# Band gaps of crystals of space group R-3

The rows hold 8 crystals of space group R-3. Their band gaps are calculated values, obtained with WC in Quantum ESPRESSO 7.5. All crystal structures had been relaxed with PBEsol before these calculations. The mean atomic mass was not computed. It is read off the chemical formula. Measured band gaps are usually larger than those from WC.

| crystal | mean atomic mass (u) | band gap (eV) |
|---|---|---|
| Al2O3 | 20 | 5.821 |
| Li8HfO6 | 22 | 5.455 |
| Li8PbO6 | 24 | 2.509 |
| Al3GaO6 | 25 | 4.649 |
| CaPdF6 | 33 | 2.195 |
| Li2TaSbO6 | 41 | 3.068 |
| La2ScAlO6 | 45 | 4.479 |
| NaBiO3 | 56 | 1.246 |

Sort the rows by mean atomic mass, and the band gap mostly falls. La2ScAlO6 and Li8PbO6 go against this. La2ScAlO6 has the higher mean atomic mass (45 u against 24 u) but the larger band gap (4.479 eV against 2.509 eV). The mean band gap is 4.983 eV for the 3 crystals that contain aluminium, and 2.895 eV for the rest.